In this section we look at 14 point defects in crystals that contain niobium, whose change in volume per atom, density of states near the Fermi level and distance to the site's neighbours were calculated with PBE in VASP 6.6.1 and are given in the table below.

```json
[
  {"crystal": "ZrNbC2", "crystal structure": "P4/mmm", "defect": "Hf-doped, cell of 32 atoms", "change in volume (%)": -0.250, "DOS within 0.4 eV of the Fermi level (states/eV per atom)": 0.3, "mean distance to neighbours (Å)": 2.28},
  {"crystal": "HfNbN2", "crystal structure": "P-6m2", "defect": "25% Ta", "change in volume (%)": -0.002, "DOS within 0.4 eV of the Fermi level (states/eV per atom)": 0.4, "mean distance to neighbours (Å)": 2.21},
  {"crystal": "Ta2NbN3", "crystal structure": "P-6m2", "defect": "O-doped, cell of 24 atoms", "change in volume (%)": 0.208, "DOS within 0.4 eV of the Fermi level (states/eV per atom)": 0.1, "mean distance to neighbours (Å)": 2.26},
  {"crystal": "Ta2NbMo4", "crystal structure": "Fmm2", "defect": "25% W", "change in volume (%)": 0.225, "DOS within 0.4 eV of the Fermi level (states/eV per atom)": 0.7, "mean distance to neighbours (Å)": 2.97},
  {"crystal": "Ti4NbN5", "crystal structure": "R-3m", "defect": "6.67% O", "change in volume (%)": 0.484, "DOS within 0.4 eV of the Fermi level (states/eV per atom)": 0.4, "mean distance to neighbours (Å)": 2.24},
  {"crystal": "TaNbC", "crystal structure": "P3m1", "defect": "11.1% Hf", "change in volume (%)": 0.622, "DOS within 0.4 eV of the Fermi level (states/eV per atom)": 0.4, "mean distance to neighbours (Å)": 2.26},
  {"crystal": "Nb3Ga", "crystal structure": "Pm-3n", "defect": "Sn-doped, cell of 32 atoms", "change in volume (%)": 1.106, "DOS within 0.4 eV of the Fermi level (states/eV per atom)": 1.3, "mean distance to neighbours (Å)": 2.96},
  {"crystal": "TaNb", "crystal structure": "P4/nmm", "defect": "12.5% Hf", "change in volume (%)": 1.134, "DOS within 0.4 eV of the Fermi level (states/eV per atom)": 1.4, "mean distance to neighbours (Å)": 2.93},
  {"crystal": "Nb2WMo", "crystal structure": "Pmm2", "defect": "12.5% Pb", "change in volume (%)": 2.102, "DOS within 0.4 eV of the Fermi level (states/eV per atom)": 0.6, "mean distance to neighbours (Å)": 3.04},
  {"crystal": "Ta3NbN4", "crystal structure": "Pm", "defect": "16.7% Zr", "change in volume (%)": 2.125, "DOS within 0.4 eV of the Fermi level (states/eV per atom)": 0.3, "mean distance to neighbours (Å)": 2.18},
  {"crystal": "ScNbB4", "crystal structure": "Pmmm", "defect": "S-doped, cell of 24 atoms", "change in volume (%)": 3.109, "DOS within 0.4 eV of the Fermi level (states/eV per atom)": 0.3, "mean distance to neighbours (Å)": 1.98},
  {"crystal": "SrNbRu2Si2", "crystal structure": "P4mm", "defect": "25% Bi", "change in volume (%)": 4.602, "DOS within 0.4 eV of the Fermi level (states/eV per atom)": 0.6, "mean distance to neighbours (Å)": 2.84},
  {"crystal": "Ta2Nb2CN3", "crystal structure": "P3m1", "defect": "25% Bi", "change in volume (%)": 7.172, "DOS within 0.4 eV of the Fermi level (states/eV per atom)": 0.4, "mean distance to neighbours (Å)": 2.77},
  {"crystal": "Ta2Nb4CN2", "crystal structure": "C2", "defect": "25% Pb", "change in volume (%)": 7.176, "DOS within 0.4 eV of the Fermi level (states/eV per atom)": 0.5, "mean distance to neighbours (Å)": 2.59}
]
```

The change in volume per atom is largest for Ta2Nb4CN2 with 25% Pb, where it reaches 7.176 %, and smallest for Hf-doped ZrNbC2, where it comes to −0.250 %. In this table, the change in volume per atom and the density of states near the Fermi level show no clear relation to each other.